The following table collects the calculated band gaps of 8 crystals that contain scandium. The calculations were carried out in CP2K at the PBE level. Before these calculations, the structures were relaxed with PBEsol. The column of mean atomic masses does not derive from the calculations. It follows from the composition given by the formula.

```
crystal,structure,mean atomic mass (u),band gap (eV)
ScIn3N4,Pm,56,0.78
ScNbO4,Cmmm,34,2.07
CaScSi,P4/nmm,38,0.00
Sc2Fe17C3,R-3m,49,0.00
LuSc2N3,P-3m1,51,0.00
Sc2AlInN4,Fmmm,36,1.33
Sc2Nb2CuAu,Cm,89,0.00
ScGa2InN4,P3m1,44,1.18
```

A higher mean atomic mass goes, as a rule, with a smaller band gap. Of ScIn3N4 and CaScSi, it is ScIn3N4 that has the higher mean atomic mass (56 u, against 38 u for CaScSi). Its band gap, however, is larger: 0.78 eV against 0.00 eV. Averaged over the 3 crystals that contain indium, the band gap is 1.10 eV, compared with 0.41 eV for the others.

With PBE, calculated band gaps generally fall below the measured values.